**Crystals that contain tin: elastic constant C44, Poisson's ratio and volume per atom**

This table holds calculated elastic constant C44, Poisson's ratio and volume per atom for 6 crystals that contain tin. The method was WC, and the program was GPAW.

```
crystal                C44 (GPa)  Poisson's ratio  volume per atom (Å³)
SiSn (zinc blende)            48            0.244                26.929
Mg2Sn (antifluorite)          31            0.234                25.519
ZrNiSn (half-Heusler)         72            0.254                18.648
HfNiSn (half-Heusler)         79            0.251                18.425
Ti3Sn (Cu3Au type)            88            0.371                17.415
CuSnPF (P4/mmm)               20            0.290                16.903
```

- Of all entries, Ti3Sn shows the highest Poisson's ratio, 0.371. At the other end is Mg2Sn, with 0.234.
- In most cases, where the volume per atom is larger, the Poisson's ratio is lower.
- Compare SiSn and Mg2Sn. SiSn has the larger volume per atom, 26.929 Å³ against 25.519 Å³. Its Poisson's ratio, 0.244, is still higher than the 0.234 of Mg2Sn.